This entry collects bulk modulus and minimum optical phonon frequency for 12 crystals of space group Cmcm. The values come from PET-MAD-S 1.6 calculations carried out in UPET 0.3.1. The mean atomic mass given for each crystal follows from its formula alone.

| crystal | mean atomic mass (u) | bulk modulus (GPa) | min. optical phonon at Γ (cm⁻¹) |
|---|---|---|---|
| WSiGe | 95 | 190 | 146.7 |
| NbCu | 78 | 165 | 111.8 |
| Ti3Ru | 61 | 142 | 161.3 |
| MgZnHF3 | 25 | 89 | 90.5 |
| YAg | 98 | 63 | 87.8 |
| CsY2CuS4 | 63 | 57 | 54.9 |
| RbY2CuS4 | 57 | 57 | 48.1 |
| NaY2CuS4 | 49 | 55 | 35.9 |
| BaSO4 | 39 | 48 | 29.3 |
| InPbI3 | 141 | 18 | 14.5 |
| RbPbI3 | 135 | 16 | 21.4 |
| CsKCl2 | 61 | 16 | 29.9 |

The highest minimum optical phonon frequency here belongs to Ti3Ru (161.3 cm⁻¹), and the lowest to InPbI3 (14.5 cm⁻¹). As a rule, though not always, a higher bulk modulus comes with a higher minimum optical phonon frequency. InPbI3 and CsKCl2 run against this trend. The bulk modulus of InPbI3 is higher (18 GPa versus 16 GPa), while its minimum optical phonon frequency is lower (14.5 cm⁻¹ versus 29.9 cm⁻¹).